### Crystals of space group P6/mmm that contain tellurium, calculated density and volume per atom

For 10 crystals of space group P6/mmm that contain tellurium, the density and volume per atom were calculated with PBE in the unnamed plane-wave code. The values are given below. Values of mean atomic mass follow directly from the chemical formula.

\begin{tabular}{lrrr}
\hline
crystal & density (g/cm³) & volume per atom (Å³) & mean atomic mass (u) \\
\hline
YHgTe2 & 4.7 & 48.51 & 136.17 \\
AsTe2 & 7.0 & 26.11 & 110.04 \\
WTe & 12.1 & 21.30 & 155.72 \\
InSbTe3 & 5.1 & 40.50 & 123.88 \\
SiGeTe2S2 & 3.8 & 30.31 & 70.01 \\
In3Mo3Te & 8.5 & 21.33 & 108.56 \\
BiTe3 & 5.9 & 41.81 & 147.94 \\
Pt2Te & 15.1 & 18.93 & 172.59 \\
Zn2CdTe3 & 3.8 & 46.00 & 104.33 \\
Mg3Te & 2.5 & 33.20 & 50.13 \\
\hline
\end{tabular}

Crystals with a higher density mostly have a smaller volume per atom. YHgTe2 and Mg3Te run against this. YHgTe2 has the higher density (4.7 g/cm³ against 2.5 g/cm³), but its volume per atom, 48.51 Å³, is larger than the 33.20 Å³ of Mg3Te.

YHgTe2 is denser than Mg3Te even though each atom occupies more volume. The reason is the heavier atoms of YHgTe2, with a mean mass of 136.17 u, compared with 50.13 u for Mg3Te. Density is mean atomic mass over volume per atom. BiTe3 and SiGeTe2S2 likewise depart from the tendency. The density of BiTe3 is higher (5.9 g/cm³ against 3.8 g/cm³), but its volume per atom, at 41.81 Å³, is larger than the 30.31 Å³ of SiGeTe2S2. The mean atomic mass of BiTe3 is 147.94 u, that of SiGeTe2S2 is 70.01 u. Since density is this mass divided by the volume per atom, the heavier atoms of BiTe3 make it the denser crystal, although its volume per atom is larger. YHgTe2 has the largest volume per atom (48.51 Å³) and Pt2Te the smallest volume per atom (18.93 Å³).